**Calculated elastic constant C33 and shear modulus of crystals of space group P4/mmm**

The table below lists the elastic constant C33 and shear modulus of 15 crystals of space group P4/mmm, as they were calculated with PET-OMAD-S in UPET.

| crystal | C33 (GPa) | shear modulus (GPa) |
|---|---|---|
| CrMoO6 | 541 | 116 |
| Ta5W4Mo | 313 | 58 |
| TiNb2Ru3 | 306 | 68 |
| TiTaMo2 | 256 | 32 |
| AgPt | 220 | 57 |
| NiCu2Hg | 195 | 51 |
| Y6AlPbC2 | 181 | 68 |
| MgZnCu6 | 155 | 50 |
| Cu2AgAu | 155 | 40 |
| GeSnTeSe | 149 | 24 |
| MgCdTeSe | 111 | 29 |
| CsCuICl | 88 | 7 |
| LaAgPb5 | 57 | 7 |
| CaSnBi2 | 55 | 14 |
| LuBi2IO4 | 52 | 41 |

Splitting the table into the 3 crystals that contain molybdenum and the rest gave mean values of the shear modulus of 69 GPa and 38 GPa, respectively. As a tendency, the shear modulus increased along with the elastic constant C33 across the table.

One exception was GeSnTeSe: its elastic constant C33 was higher than that of LuBi2IO4 (149 GPa against 52 GPa), yet its shear modulus, 24 GPa, was lower than the 41 GPa of LuBi2IO4. The comparison of TiTaMo2 with Y6AlPbC2 gave one more exception. In spite of the higher elastic constant C33 of TiTaMo2, 256 GPa compared with 181 GPa, its shear modulus of 32 GPa was lower than the 68 GPa of Y6AlPbC2.